## Calculated band gap, density and mean nearest-neighbour distance of crystals that contain yttrium

Below are 11 crystals that contain yttrium. Their band gap, density and mean nearest-neighbour distance were computed at the revPBE level with Quantum ESPRESSO. One column is not a calculated result. The mean atomic mass follows from the formula of each crystal.

| crystal | structure | band gap (eV) | mean atomic mass (u) | density (g/cm³) | mean nearest-neighbour distance (Å) |
|---|---|---|---|---|---|
| YAl2N3 | P3m1 | 2.1 | 30.8 | 3.876 | 1.966 |
| YAlO3 | R-3c | 5.1 | 32.8 | 5.159 | 1.987 |
| YAl2GaN4 | P-42m | 1.8 | 33.6 | 4.335 | 1.994 |
| LaYAl2O6 | R32 | 4.6 | 37.8 | 5.705 | 2.014 |
| LaYGa2O6 | P4/mmm | 3.0 | 46.3 | 6.490 | 2.108 |
| YInO3 | P3m1 | 1.8 | 50.3 | 6.171 | 2.239 |
| LaYO3 | P3m1 | 4.1 | 55.2 | 5.911 | 2.342 |
| YMg | CsCl type | 0.0 | 56.6 | 3.332 | 3.322 |
| LuYO3 | P3m1 | 4.4 | 62.4 | 7.741 | 2.247 |
| YBi | rock salt | 0.0 | 148.9 | 7.653 | 3.185 |
| YPtBi | half-Heusler | 0.0 | 164.3 | 10.520 | 2.935 |

There is a general trend between the mean nearest-neighbour distance and the mean atomic mass. It is not strict, but a larger mean nearest-neighbour distance mostly means a higher mean atomic mass. YMg and YPtBi run against this tendency. Although YMg has the larger mean nearest-neighbour distance (3.322 Å, compared with 2.935 Å for YPtBi), its mean atomic mass of 56.6 u is lower than the 164.3 u of YPtBi. The mean nearest-neighbour distance ranges from 1.966 Å for YAl2N3 to 3.322 Å for YMg. So YMg has the largest value, and YAl2N3 has the smallest. We note that revPBE usually underestimates band gaps compared with measurement.